The maximum atomic spin moment and density of states near the Fermi level of iron-doped crystals

Using the unnamed code and r2SCAN, we calculated the maximum atomic spin moment and density of states near the Fermi level for 9 iron-doped crystals, and the table shows the results. For the geometry, an earlier relaxation with PBE was used.

| crystal | crystal structure | defect | max. spin moment of an atom (μB) | DOS within 0.4 eV of the Fermi level (states/eV per atom) |
|---|---|---|---|---|
| Pd3Ru3Re2 | C2/m | Fe-doped, cell of 32 atoms | 3.089 | 1.02 |
| NiRu3 | P-6m2 | Fe-doped, +1% biaxial strain in the (0001) plane, cell of 36 atoms | 3.140 | 0.97 |
| Co3RuSi3Ge | R3 | Fe-doped, cell of 32 atoms | 1.157 | 0.38 |
| HfNbAl6 | C2/m | Fe-doped, cell of 24 atoms | 2.872 | 0.32 |
| NiPdSi | P-62m | Fe-doped, cell of 27 atoms | 1.960 | 0.29 |
| Al2CoNi | Heusler | Fe-doped, cell of 32 atoms | 1.111 | 0.27 |
| Al10WMo | P312 | Fe-doped, cell of 48 atoms | 2.853 | 0.22 |
| CoNi3O4 | Cmmm | Fe-doped, cell of 32 atoms | 3.646 | 0.15 |
| Al2CuIr | Cmme | Fe-doped, cell of 32 atoms | 3.108 | 0.12 |

Whatever the maximum atomic spin moment, the density of states near the Fermi level seems to go its own way in this table. Fe-doped CoNi3O4 has the largest maximum atomic spin moment in the table, at 3.646 μB, and Fe-doped Al2CoNi the smallest, at 1.111 μB.